# Crystals that contain nitrogen: minimum direct gaps

Below are the minimum direct gaps of 13 crystals that contain nitrogen. They were calculated with rSCAN. The program was GPAW 26.7.0. The geometries come from an earlier relaxation with PBEsol, a separate method. The column for mean atomic mass needs no calculation. It is taken from the chemical formula.

| crystal | structure | mean atomic mass (u) | minimum direct gap (eV) |
|---|---|---|---|
| Ga4As2PN | I-4 | 59.2 | 0.861 |
| GaIn3N4 | P-43m | 58.8 | 0.345 |
| LuAlN2 | P4/mmm | 57.5 | 0.947 |
| Zr3N2O3 | Cmc2_1 | 43.7 | 3.272 |
| InAlN2 | P-4m2 | 42.5 | 1.572 |
| HfSi3Ge2N8 | C2 | 37.1 | 2.471 |
| Si3Ge2SnN8 | C2 | 32.9 | 3.014 |
| GaAlN2 | Cm | 31.2 | 3.539 |
| Sc5AlN6 | P-6m2 | 28.0 | 1.869 |
| ScAlN2 | R3m | 25.0 | 3.615 |
| TiSi5N8 | F-43m | 21.5 | 3.667 |
| Si3N4 | Fd-3m | 20.0 | 4.016 |
| Si5CN8 | F-43m | 18.9 | 2.282 |

Crystals with a higher mean atomic mass mostly have a smaller minimum direct gap. Compare Zr3N2O3 with Sc5AlN6. The mean atomic mass is higher for Zr3N2O3 (43.7 u against 28.0 u). The minimum direct gap is larger for Zr3N2O3 (3.272 eV against 1.869 eV). This runs against the tendency.

No crystal in the table has a minimum direct gap above that of Si3N4, which is 4.016 eV. None has a minimum direct gap below that of GaIn3N4, which is 0.345 eV. Consider the 3 crystals that contain gallium. Their minimum direct gap has a mean of 1.582 eV. The other crystals have a mean minimum direct gap of 2.672 eV.